### The distance to the site's neighbours and change in volume per atom of cadmium-doped crystals

For 9 cadmium-doped crystals, the following table gives the distance to the site's neighbours and change in volume per atom as calculated with PBEsol in the unnamed code.

```
crystal    crystal structure                      defect  mean distance to neighbours (Å)  change in volume (%)
Li2AlGaO4             C222_1  Cd-doped, cell of 32 atoms                            2.246                  4.70
InGaZnO4                 R3m  Cd-doped, cell of 28 atoms                            2.129                  2.82
Mg3Zn2O5              I4/mmm  Cd-doped, cell of 50 atoms                            2.247                  1.66
LaAlNi4                P-6m2  Cd-doped, cell of 36 atoms                            2.535                  1.19
GaMo2C              P6_3/mmc  Cd-doped, cell of 32 atoms                            2.936                  0.94
TiAg                  P4/nmm  Cd-doped, cell of 32 atoms                            2.908                  0.51
CaF2                fluorite  Cd-doped, cell of 48 atoms                            2.342                 −0.11
Nb3Sn                  Pm-3n  Cd-doped, cell of 32 atoms                            2.948                 −0.17
In3Ag4Au               P-6m2  Cd-doped, cell of 32 atoms                            3.227                 −0.35
```

The distance to the site's neighbours is largest for Cd-doped In3Ag4Au, at 3.227 Å, and smallest for Cd-doped InGaZnO4, at 2.129 Å. In most cases, a crystal with a larger distance to the site's neighbours has a smaller change in volume per atom. Cd-doped GaMo2C and Cd-doped CaF2 go against this tendency: Cd-doped GaMo2C has the larger distance to the site's neighbours (2.936 Å against 2.342 Å), yet its change in volume per atom is larger (0.94 % against −0.11 %). Of the crystals in the table, 3 contain oxygen. Their mean distance to the site's neighbours is 2.207 Å, that of the others 2.816 Å. The distance to the site's neighbours hardly separates Cd-doped Li2AlGaO4 (2.246 Å) from Cd-doped Mg3Zn2O5 (2.247 Å), yet their change in volume per atom does: 4.70 % against 1.66 %.